### Crystals that contain aluminium: Fermi velocity, mean nearest-neighbour distance and density of states near the Fermi level

We calculated Fermi velocity, mean nearest-neighbour distance and density of states near the Fermi level for 15 crystals that contain aluminium. The runs used rSCAN in GPAW. Results are in the table. The calculations do not give the mean atomic mass. The formula fixes it.

```
crystal                mean Fermi velocity (×10⁵ m/s)  mean atomic mass (u)  mean nearest-neighbour distance (Å)  DOS within 0.2 eV of the Fermi level (states/eV per atom)
Al2Pd (antifluorite)                            11.06                    53                               2.5563                                                       0.37
ZnAlPd (half-Heusler)                           10.76                    66                               2.5483                                                       0.39
Li2AlAg (F-43m)                                 10.49                    37                               2.7195                                                       0.31
Al2Pt (antifluorite)                            10.48                    83                               2.5585                                                       0.37
AlPd (CsCl type)                                10.47                    67                               2.6453                                                       0.30
ZnAlPt (half-Heusler)                           10.25                    96                               2.5540                                                       0.38
AlCuPt (half-Heusler)                            9.65                    95                               2.4754                                                       0.38
AlNi (CsCl type)                                 7.56                    43                               2.4803                                                       0.40
Al2WMo (C2/m)                                    6.75                    83                               2.6884                                                       0.49
AlW (WC type)                                    6.64                   105                               2.7565                                                       0.56
TaAl (WC type)                                   6.33                   104                               2.8582                                                       0.43
TiAl (P4/mmm)                                    4.03                    37                               2.8112                                                       0.81
TiAl (WC type)                                   3.10                    37                               2.8430                                                       1.17
TiAlWMo (P4mm)                                   3.07                    89                               2.7161                                                       0.51
AlAuN2 (R3m)                                     2.87                    63                               1.9540                                                       0.58
```

The Fermi velocity of Al2Pd is the highest in the set (11.06 ×10⁵ m/s). The Fermi velocity of AlAuN2 is the lowest (2.87 ×10⁵ m/s). Sorting by Fermi velocity roughly reverses the order by density of states near the Fermi level. A higher Fermi velocity mostly means a lower density of states near the Fermi level. An exception: ZnAlPd has a higher Fermi velocity than AlPd (10.76 ×10⁵ m/s, 10.47 ×10⁵ m/s), but a higher density of states near the Fermi level (0.39 states/eV per atom, 0.30 states/eV per atom). Compare TiAl (WC type) and TiAlWMo. Fermi velocity: 3.10 ×10⁵ m/s and 3.07 ×10⁵ m/s, almost equal. Density of states near the Fermi level: 1.17 states/eV per atom and 0.51 states/eV per atom, clearly apart. Mean Fermi velocity: 3.40 ×10⁵ m/s for the 3 crystals that contain titanium, 8.61 ×10⁵ m/s for the rest.